Calculated electronic permittivities, crystals that contain indium

We calculate electronic permittivities for 11 crystals that contain indium with r2SCAN+D3(BJ), running the unnamed code, and list the results below. The structures come from an earlier relaxation with r2SCAN, a different method from the one used here. The mean atomic mass is not a calculated result. It follows directly from the formula.

\begin{tabular}{lrrr}
\hline
crystal & structure & electronic relative permittivity & mean atomic mass (u) \\
\hline
Sc2InN3 & P-3m1 & 8.4 & 41.1 \\
GaInTeS2 & Cc & 5.6 & 75.3 \\
InAlN2 & Cm & 5.6 & 42.5 \\
TaInO4 & P2/c & 4.5 & 60.0 \\
LuTa2InO8 & P2 & 4.4 & 65.0 \\
ScInO3 & Cm & 4.3 & 41.6 \\
NbIn2SbO8 & Cm & 4.0 & 47.7 \\
ScAl2InO6 & Cm & 3.7 & 31.0 \\
YAl2InO6 & Cm & 3.7 & 35.4 \\
Al2GaInO6 & Cm & 3.6 & 33.5 \\
Al3InO6 & R-3 & 3.3 & 29.2 \\
\hline
\end{tabular}

We see a general tendency for a higher electronic permittivity to go with a higher mean atomic mass. Sc2InN3 and LuTa2InO8 do not fit the tendency. With the higher electronic permittivity (8.4 against 4.4), Sc2InN3 still has the lower mean atomic mass (41.1 u against 65.0 u). Sc2InN3 has the highest electronic permittivity in the table, at 8.4, and Al3InO6 the lowest, at 3.3. These results do not settle whether all the crystals can be made. A few of them exist only on paper.